### Quasiparticle mass enhancement and maximum lasting d-shell moment of crystals of two elements

The table below holds 11 crystals of two elements. Its columns give the quasiparticle mass enhancement and maximum lasting d-shell moment. The values come from calculations with PBEsol+DMFT in w2dynamics 1.1.5 on the bands of Quantum ESPRESSO 7.5. The crystal structures were relaxed beforehand with r2SCAN+D3(BJ). The DMFT results are for the paramagnetic state at 600 K. The mean atomic mass is not a calculated result. It follows directly from the formula.

```
crystal  structure  mean atomic mass (u)  mass enhancement  max. lasting moment of a d shell (μB)
MoTe2       P2_1/m                 117.0              1.06                                   0.09
NbTe2          R3m                 116.0              1.20                                   0.30
TiTe3       P2_1/m                 107.7              1.07                                   0.04
RuSe4         C2/m                  83.4              1.06                                   0.01
NiSe2       P6_3mc                  72.2              1.10                                   0.06
VSe2           R3m                  69.6              1.60                                   0.61
TiSe2         Pa-3                  68.6              1.24                                   0.20
RuS4          C2/c                  45.9              1.06                                   0.11
NbO2           R3m                  41.6              1.29                                   0.31
NiS2        P6_3mc                  40.9              1.09                                   0.05
TiS2          Pa-3                  37.3              1.15                                   0.08
```

The maximum lasting d-shell moment and the quasiparticle mass enhancement tend to go together. A larger maximum lasting d-shell moment mostly comes with a larger quasiparticle mass enhancement. Compare MoTe2 with NiS2. The maximum lasting d-shell moment of MoTe2 is larger, 0.09 μB against 0.05 μB. But the quasiparticle mass enhancement of MoTe2 is smaller, 1.06 against 1.09.